The table lists the maximum atomic spin moment, density and mean nearest-neighbour distance of 7 crystals that contain oxygen, all calculated with PW91 in VASP 6.6.1.

\begin{tabular}{lrrrr}
\hline
crystal & structure & max. spin moment of an atom (μB) & density (g/cm³) & mean nearest-neighbour distance (Å) \\
\hline
CaRuO3 & cubic perovskite & 0.990 & 5.2 & 2.1180 \\
VCr2O4 & spinel & 3.077 & 4.8 & 1.9859 \\
Sr2LaRuO6 & R-3 & 1.982 & 5.6 & 2.1303 \\
BaRuO3 & cubic perovskite & 1.126 & 7.2 & 2.1851 \\
BaCaRu2O6 & Fm-3m & 0.999 & 6.3 & 2.1522 \\
ZnFeO2 & P4/mmm & 3.605 & 6.2 & 2.1379 \\
Ba2NbRuO6 & Fm-3m & 0.743 & 7.0 & 2.1890 \\
\hline
\end{tabular}

The mean nearest-neighbour distance ranges from 1.9859 Å for VCr2O4 to 2.1890 Å for Ba2NbRuO6. As a rule, the crystals with the higher density also show the larger mean nearest-neighbour distance. BaRuO3 and Ba2NbRuO6 run against this trend: BaRuO3 has the higher density (7.2 g/cm³ against 7.0 g/cm³), yet its mean nearest-neighbour distance is smaller, 2.1851 Å against 2.1890 Å.